### Crystals of space group R3c that contain oxygen: lattice parameter c and mean nearest-neighbour distance

Calculations with MACE-MPA-0 in MACE provide the lattice parameter c and mean nearest-neighbour distance of the 7 crystals of space group R3c that contain oxygen shown in the table below. The mean atomic mass given in the table is not a result of the calculations but follows directly from the formula.

```
crystal	c (Å)	mean nearest-neighbour distance (Å)	mean atomic mass (u)
TiAlO3	13.327	1.903	24.57
MgZrO3	14.422	2.061	32.71
TiGaO3	13.944	1.962	33.12
CoNiO3	13.348	1.891	33.12
YScO3	14.620	2.119	36.37
TiInO3	14.020	2.007	42.14
InBiO3	14.933	2.185	74.36
```

InBiO3 stands at the upper end of the range, with a lattice parameter c of 14.933 Å, and TiAlO3 at the lower end, with 13.327 Å. The lattice parameter c and the mean nearest-neighbour distance rise together in most cases, though not in every pair of crystals. One departure concerns CoNiO3 and TiAlO3. With a lattice parameter c of 13.348 Å, CoNiO3 exceeds TiAlO3 (13.327 Å), while its mean nearest-neighbour distance, at 1.891 Å, is smaller than that of TiAlO3, at 1.903 Å. Separating out the 3 crystals that contain titanium gives a mean lattice parameter c of 13.764 Å for this group and 14.331 Å for the others.